### Point defects in crystals that contain rhodium: change in volume per atom, distance to the site's neighbours and density of states near the Fermi level

r2SCAN calculations in the unnamed code gave the change in volume per atom, distance to the site's neighbours and density of states near the Fermi level listed here for 11 point defects in crystals that contain rhodium.

```
crystal,crystal structure,defect,change in volume (%),mean distance to neighbours (Å),DOS within 0.4 eV of the Fermi level (states/eV per atom)
TiCo3Rh3Mo,P4mm,"Ru-doped, cell of 32 atoms",0.96,2.617,0.8
RhRu5,Pmm2,25% Ag,0.90,2.710,0.9
LaRhSi,P2_13,"Ga-doped, cell of 24 atoms",0.88,2.432,0.5
LiRh2Si2,P4/mbm,"Ge-doped, cell of 30 atoms",0.74,2.625,0.2
Ti2Rh,I4/mmm,5.56% Nb,0.54,2.906,0.6
Al4Ni3Rh,P4/mmm,"Mn-doped, cell of 32 atoms",0.05,2.461,0.5
Rh3W,P6_3/mmc,"Mo-doped, cell of 24 atoms",-0.04,2.708,0.7
InRh,CsCl type,6.25% Ni,-0.35,2.747,0.5
YRh2Ge2,I4/mmm,10% Si,-0.67,2.387,0.4
Rh3Pb2S2,R-3m,"Cd-doped, cell of 28 atoms",-0.91,2.881,0.4
PtRh,R-3m,6.25% Ni,-0.92,2.693,1.5
```

The largest change in volume per atom belongs to Ru-doped TiCo3Rh3Mo at 0.96 %, the smallest change in volume per atom to PtRh with 6.25% Ni at -0.92 %. No clear trend connects change in volume per atom with distance to the site's neighbours in this table.